Table of surface energy, work function and mean nearest-neighbour distance for films that contain gold

Here are 9 films that contain gold with their surface energy, work function and mean nearest-neighbour distance. The values were calculated with r2SCAN, using the unnamed code.

<table>
<tr><th>crystal</th><th>crystal structure</th><th>film</th><th>surface energy (J/m²)</th><th>work function (eV)</th><th>mean nearest-neighbour distance (Å)</th></tr>
<tr><td>Zr4AgAu(110)</td><td>P4/mmm</td><td>6.9 Å</td><td>1.8</td><td>3.74</td><td>2.916</td></tr>
<tr><td>Ag3Au2(0001)</td><td>R-3m</td><td>11.8 Å</td><td>1.1</td><td>4.55</td><td>2.896</td></tr>
<tr><td>AuSn4(100)</td><td>Ccce</td><td>9.8 Å</td><td>0.5</td><td>4.29</td><td>2.779</td></tr>
<tr><td>AgAu2Pt3(100)</td><td>C2</td><td>9.3 Å</td><td>1.2</td><td>5.44</td><td>2.760</td></tr>
<tr><td>InAu3Sb2(001)</td><td>I4/mmm</td><td>8.6 Å</td><td>0.3</td><td>4.62</td><td>2.759</td></tr>
<tr><td>AuPd2Te6(11-20)</td><td>P-31m</td><td>14.2 Å</td><td>0.3</td><td>4.63</td><td>2.680</td></tr>
<tr><td>Li2Mg4CoAu(11-20)</td><td>R-3m</td><td>11.3 Å</td><td>1.0</td><td>3.86</td><td>2.675</td></tr>
<tr><td>Au2PtIr(11-20)</td><td>P-6m2</td><td>8.3 Å</td><td>1.4</td><td>5.07</td><td>2.635</td></tr>
<tr><td>LaCuAuGe2(100)</td><td>I-4m2</td><td>4.3 Å</td><td>1.2</td><td>4.05</td><td>2.597</td></tr>
</table>

The 3 crystals that contain silver have a mean surface energy of 1.4 J/m², the others one of 0.8 J/m². Knowing the work function of a crystal here tells you little about its surface energy.